# Crystals with the rock-salt structure: minimum direct gaps

The table holds calculated minimum direct gaps. It covers 10 crystals with the rock-salt structure. The method is B3PW91, and the program is PySCF. Geometries were taken from a PBEsol relaxation done beforehand. The mean atomic mass follows directly from the formula of each crystal.

```
crystal,mean atomic mass (u),minimum direct gap (eV)
PbTe,167,1.6
PbSe,143,1.1
BaTe,132,3.0
BaSe,108,3.5
SrSe,83,4.3
KI,83,5.4
KBr,60,6.2
YN,51,1.8
KCl,37,7.0
KF,29,8.8
```

The minimum direct gap ranges from 1.1 eV for PbSe to 8.8 eV for KF. Where the mean atomic mass is higher, the minimum direct gap is usually smaller. Compare SrSe with YN. The mean atomic mass of SrSe, 83 u, is higher than the 51 u of YN. The minimum direct gap of SrSe, 4.3 eV, is larger than the 1.8 eV of YN. This goes against the tendency.